## Computed density of states near the Fermi level and substitution energy for a set of point defects in crystals that contain gallium

For 11 point defects in crystals that contain gallium, the density of states near the Fermi level and substitution energy given below were obtained from LDA calculations performed with VASP.

\begin{tabular}{lrrrr}
\hline
crystal & crystal structure & defect & DOS within 0.4 eV of the Fermi level (states/eV per atom) & substitution energy (eV) \\
\hline
Al5GaPN5 & P3m1 & Cd-doped, cell of 36 atoms & 0.03 & 2.9 \\
Ga3AsPN & P3m1 & Te-doped, cell of 24 atoms & 0.09 & 1.1 \\
Ga3As2N & P3m1 & Si-doped, cell of 24 atoms & 0.13 & 1.0 \\
Ga3Sb2As & P3m1 & Ge-doped, +3\% biaxial strain in the (0001) plane, cell of 24 atoms & 0.15 & 0.6 \\
Ga3BSbP3 & Pmm2 & Si-doped, cell of 32 atoms & 0.08 & 0.4 \\
Ga2InSbAs2 & P3m1 & Te-doped, cell of 24 atoms & 0.13 & 0.2 \\
GaInSbAs & R3m & Cd-doped, cell of 28 atoms & 0.14 & 0.0 \\
GaInSb2 & R3m & As-doped, cell of 28 atoms & 0.06 & 0.0 \\
BaMg14Ga & Amm2 & Li-doped, cell of 32 atoms & 0.46 & -0.2 \\
Ga4CuRu & Pmmm & Ir-doped, cell of 24 atoms & 0.36 & -0.5 \\
Ga2Cu & P4/mmm & Ni-doped, cell of 24 atoms & 0.26 & -0.8 \\
\hline
\end{tabular}

In general, a higher substitution energy is accompanied by a lower density of states near the Fermi level. An exception is Si-doped Ga3As2N: its substitution energy (1.0 eV) is higher than that of As-doped GaInSb2 (0.0 eV), yet its density of states near the Fermi level (0.13 states/eV per atom) is higher than that of As-doped GaInSb2 (0.06 states/eV per atom). Among the crystals considered, Li-doped BaMg14Ga has the highest density of states near the Fermi level (0.46 states/eV per atom) and Cd-doped Al5GaPN5 the lowest (0.03 states/eV per atom).

Defect energies are reported for neutral defects, with the pure elements as the reservoirs for the exchanged atoms.